Density of states near the Fermi level and density of crystals that contain molybdenum

The density of states near the Fermi level and density given below for 12 crystals that contain molybdenum come from calculations with r2SCAN in the unnamed plane-wave code. Unlike the other columns, the mean atomic mass comes straight from the chemical formula and was not calculated.

\begin{tabular}{lrrr}
\hline
crystal & mean atomic mass (u) & DOS within 0.2 eV of the Fermi level (states/eV per atom) & density (g/cm³) \\
\hline
NbWMo2 (Cmmm) & 117.2 & 0.42 & 12.0 \\
TiTaMo (P3m1) & 108.3 & 1.00 & 10.8 \\
TaMo7 (P4/mmm) & 106.6 & 0.49 & 11.1 \\
TiNb2Mo3 (P4/mmm) & 86.9 & 1.09 & 8.8 \\
Ti2Pd3MoGe3 (Amm2) & 81.0 & 0.71 & 8.7 \\
NbMoSi (P-62m) & 72.3 & 0.36 & 7.8 \\
NbMoSi (Fmmm) & 72.3 & 0.80 & 7.8 \\
Ti3Cu2Mo (P4/mmm) & 61.1 & 1.14 & 6.9 \\
Mo2PN (P-6m2) & 59.2 & 0.57 & 8.1 \\
TiMoSi2Ge2 (F222) & 57.5 & 0.39 & 6.6 \\
MoN (WC type) & 55.0 & 0.53 & 9.1 \\
CoMo2S4 (C2/m) & 54.2 & 0.38 & 5.9 \\
\hline
\end{tabular}

Of all the crystals listed, NbWMo2 has the highest density (12.0 g/cm³) and CoMo2S4 the lowest (5.9 g/cm³). On the whole, crystals with a higher density also tend to have a higher mean atomic mass, although the trend is not without exceptions.

MoN and NbMoSi (P-62m) go against this tendency: with a density of 9.1 g/cm³, MoN exceeds NbMoSi (P-62m) (7.8 g/cm³) in this respect, yet its mean atomic mass, 55.0 u, is lower than that of NbMoSi (P-62m), 72.3 u. Density is the mean atomic mass divided by the volume per atom, and this explains why NbMoSi (P-62m) is less dense than MoN despite its heavier atoms: each atom takes up more room, 15.37 Å³ compared with 10.07 Å³. The 3 crystals that contain silicon have a mean density of 7.4 g/cm³, compared with 9.0 g/cm³ for the others.